# Summary of band gap, volume per atom, density and effective electron mass for crystals of space group I-4

This memo covers 11 crystals of space group I-4. Their band gap, volume per atom, density and effective electron mass were calculated with SIESTA using AM05, and the results are tabulated below.

<table>
<tr><th>crystal</th><th>band gap (eV)</th><th>volume per atom (Å³)</th><th>density (g/cm³)</th><th>electron mass (mₑ)</th></tr>
<tr><td>ZrHfSiGeO8</td><td>4.13</td><td>10.069</td><td>6.85</td><td>1.42</td></tr>
<tr><td>AlGaAu2S4</td><td>0.54</td><td>21.026</td><td>6.11</td><td>0.11</td></tr>
<tr><td>AlGaIn2N4</td><td>1.07</td><td>13.197</td><td>6.01</td><td>0.13</td></tr>
<tr><td>KLaZrTiO6</td><td>2.60</td><td>12.730</td><td>5.39</td><td>1.42</td></tr>
<tr><td>CaIn2Te4</td><td>1.26</td><td>35.348</td><td>5.24</td><td>0.28</td></tr>
<tr><td>Ga2CdO4</td><td>1.77</td><td>14.470</td><td>5.18</td><td>0.26</td></tr>
<tr><td>LiAl2AgTe4</td><td>1.89</td><td>30.425</td><td>4.63</td><td>0.17</td></tr>
<tr><td>NaAl2AgTe4</td><td>1.58</td><td>32.458</td><td>4.45</td><td>0.16</td></tr>
<tr><td>Sc2AlGaN4</td><td>2.74</td><td>12.596</td><td>4.00</td><td>1.63</td></tr>
<tr><td>Na2AlGaS4</td><td>3.17</td><td>22.942</td><td>2.45</td><td>0.30</td></tr>
<tr><td>Li3AgH8N4</td><td>1.77</td><td>8.584</td><td>2.33</td><td>0.50</td></tr>
</table>

For band gap, the extremes are ZrHfSiGeO8 at 4.13 eV and AlGaAu2S4 at 0.54 eV, the former being the largest and the latter the smallest in the table. On the whole, crystals with a larger effective electron mass also have a larger band gap. KLaZrTiO6 and Na2AlGaS4 are an exception: the effective electron mass of KLaZrTiO6 is larger (1.42 mₑ against 0.30 mₑ), but its band gap of 2.60 eV is smaller than that of Na2AlGaS4 (3.17 eV).